### Calculated net spin moment per atom and degree of spin polarisation near the Fermi level of crystals that contain copper

For 13 crystals that contain copper, net spin moment per atom and degree of spin polarisation near the Fermi level were calculated with r2SCAN using the unnamed code. The results are given below. Structures used here come from an earlier relaxation with PBEsol. Mean atomic masses are derived from the formulas, not from the calculations.

| crystal | structure | net moment per atom (μB) | degree of spin polarisation (%) | mean atomic mass (u) |
|---|---|---|---|---|
| Fe6CuPt | P4/mmm | 2.14 | 70.23 | 74.2 |
| CoNi2Cu2 | R3m | 0.59 | 60.12 | 60.7 |
| CoCu3 | C2/c | 0.45 | 36.04 | 62.4 |
| CoCu | P2/m | 0.89 | 49.64 | 61.2 |
| CuRu3 | Cu3Au type | 0.77 | 3.00 | 91.7 |
| Co3Ni4Cu | P2/m | 1.04 | 67.78 | 59.4 |
| CrCuTe2 | P4/mmm | 0.90 | 35.76 | 92.7 |
| CoCu3 | Cmcm | 0.45 | 54.90 | 62.4 |
| Co3Ni4Cu3 | P3m1 | 0.79 | 58.97 | 60.2 |
| NiCuAg | P3m1 | 0.15 | 38.51 | 76.7 |
| NiCu3Pt | R3m | 0.15 | 50.55 | 88.9 |
| Cu2Br3 | R-3c | 0.20 | 87.51 | 73.4 |
| CoCu2Ag | P-6m2 | 0.46 | 41.68 | 73.5 |

Fe6CuPt and CoCu2Ag are nearly matched in mean atomic mass, at 74.2 u and 73.5 u. Their net spin moment per atom values, 2.14 μB and 0.46 μB, are not. Mean atomic mass and net spin moment per atom show no consistent connection in these data.